The table below lists the density, effective electron mass, lattice parameter c and band gap of 7 crystals of space group R3c, as calculated with PBEsol in SIESTA.

```
crystal  density (g/cm³)  electron mass (mₑ)    c (Å)  band gap (eV)
LiSbS3             3.690                 0.6  17.2049            0.4
YScO3              4.790                 1.0  14.2149            4.6
ZrMnO3             5.372                 2.1  14.3296            1.4
LiTaSe3            6.550                 0.4  17.4572            0.6
LiBiO3             7.335                 0.5  14.2698            0.6
LuAlO3             8.317                 0.4  12.6283            5.1
LuGaO3             8.608                 0.4  13.5897            3.3
```

Crystals with a higher density tend, on the whole, to have a smaller effective electron mass. An exception is ZrMnO3 compared with LiSbS3: its density is higher, 5.372 g/cm³ against 3.690 g/cm³, yet its effective electron mass, 2.1 mₑ, is larger than the 0.6 mₑ of LiSbS3.

As a rule, the band gaps obtained with PBEsol are smaller than measured band gaps.